This log entry collects the mean nearest-neighbour distance, lattice parameter c and maximum zone-centre phonon frequency without LO shift of 8 crystals of the CdI2 type, calculated at the PBEsol level in SIESTA 5.4.2.

```
crystal,mean nearest-neighbour distance (Å),c (Å),"max. phonon at Γ, no LO shift (cm⁻¹)"
Al2Sn,2.8920,7.09,284
MgAl2,2.8716,7.16,290
Al2Ga,2.8440,6.99,277
In2Au,2.8431,6.49,150
SrGe2,2.7749,5.08,221
ZnAl2,2.7673,6.85,291
AuPd2,2.7479,6.80,201
Cu2Au,2.5532,6.31,254
```

The highest maximum zone-centre phonon frequency without LO shift in the table belongs to ZnAl2 (291 cm⁻¹), the lowest maximum zone-centre phonon frequency without LO shift to In2Au (150 cm⁻¹). Set side by side, maximum zone-centre phonon frequency without LO shift and lattice parameter c mostly move in the same direction, a higher maximum zone-centre phonon frequency without LO shift going with a larger lattice parameter c. Not every pair follows the tendency. The maximum zone-centre phonon frequency without LO shift of SrGe2 is higher than that of In2Au (221 cm⁻¹ versus 150 cm⁻¹), while its lattice parameter c of 5.08 Å is smaller than the 6.49 Å of In2Au. Mean maximum zone-centre phonon frequency without LO shift: 286 cm⁻¹ for the 4 crystals that contain aluminium, 206 cm⁻¹ for all others.